The values in the table are computed ones: the lattice parameter c and formation energy of 7 crystals with the wurtzite structure, from WC runs in Quantum ESPRESSO. The mean atomic mass is not a calculated property here. It is taken straight from the composition given by the formula.

| crystal | c (Å) | formation energy (eV/atom) | mean atomic mass (u) |
|---|---|---|---|
| WAs | 8.856 | 0.43 | 129 |
| WP | 8.153 | 0.07 | 107 |
| WN | 6.427 | -0.21 | 99 |
| WC | 5.991 | 0.46 | 98 |
| ZnTe | 7.051 | -0.38 | 96 |
| NbN | 5.982 | -0.90 | 53 |
| BAs | 5.571 | -0.01 | 43 |

WAs has the largest lattice parameter c in the table, at 8.856 Å, and BAs has the smallest lattice parameter c, at 5.571 Å. Most crystals with a higher mean atomic mass also show a larger lattice parameter c, but this holds as a tendency rather than a rule. The tendency does not hold for WN and ZnTe. The mean atomic mass of WN is higher, 99 u compared with 96 u, but its lattice parameter c, 6.427 Å, is smaller than that of ZnTe, 7.051 Å. A clear example of a group trend is WN 6.427 Å, WP 8.153 Å, WAs 8.856 Å: one element moves down its group, and with each step the lattice parameter c goes up. Of the crystals in the table, 4 contain tungsten. Their mean lattice parameter c is 7.357 Å, while the others have a mean of 6.201 Å.